### Table of density of states near the Fermi level, volume per atom, density and formation energy for crystals that contain rhodium

The table lists the density of states near the Fermi level, volume per atom, density and formation energy of 7 crystals that contain rhodium. All values were calculated with LDA in GPAW 26.7.0.

```
crystal        structure  DOS within 0.2 eV of the Fermi level (states/eV per atom)  volume per atom (Å³)  density (g/cm³)  formation energy (eV/atom)
RhB            NiAs type                                                       0.13                   9.8              9.6                       -0.39
BaRh2Ge2          I4/mmm                                                       0.29                  20.1              8.1                       -0.77
NbRhIr2           P4/mmm                                                       0.41                  14.2             17.0                       -0.60
PtRhSi      half-Heusler                                                       0.32                  14.4             12.5                       -0.80
Al4Ni2AgRh        P4/mmm                                                       0.42                  12.8              7.1                       -0.58
Cu3Rh               Cmmm                                                       0.69                  11.7             10.4                        0.05
VRh3          Cu3Au type                                                       0.59                  13.0             11.5                       -0.39
```

In most cases, the crystal with the larger volume per atom has the lower formation energy. BaRh2Ge2 and PtRhSi go against this tendency. The volume per atom of BaRh2Ge2 is larger, at 20.1 Å³ against 14.4 Å³. Yet its formation energy is higher, at -0.77 eV/atom against -0.80 eV/atom.